### Crystals of the Cu3Au type and their calculated density, elastic constant C44, Young's modulus and lattice parameter a

The following table holds 10 crystals of the Cu3Au type. For each of them the density, elastic constant C44, Young's modulus and lattice parameter a were calculated with MACE-MPA-0, and the program used was MACE.

```
crystal  density (g/cm³)  C44 (GPa)  Young's modulus (GPa)  a (Å)
Mg3Al              1.977      27.39                   56.8   4.38
Co3Ru              9.831     139.07                  285.2   3.61
AlCu3              7.242      87.58                  125.2   3.68
NiCu3              8.834      93.11                  143.9   3.61
AgBi3             10.544       9.86                   18.9   4.87
InIr3             18.177     130.58                  261.1   3.98
Ti3Ag              6.099      45.76                   49.6   4.09
AlCo3              7.461     104.67                  140.3   3.57
Ru3Mo             11.450     204.32                  421.5   3.87
Al3Rh              5.314      57.78                  132.1   3.86
```

Of all the crystals in the table, Ru3Mo has the highest elastic constant C44, 204.32 GPa, and AgBi3 the lowest, 9.86 GPa. Crystals with a higher Young's modulus mostly have a higher elastic constant C44 as well. One exception: Mg3Al has a higher Young's modulus than Ti3Ag (56.8 GPa against 49.6 GPa), while its elastic constant C44 is lower (27.39 GPa against 45.76 GPa).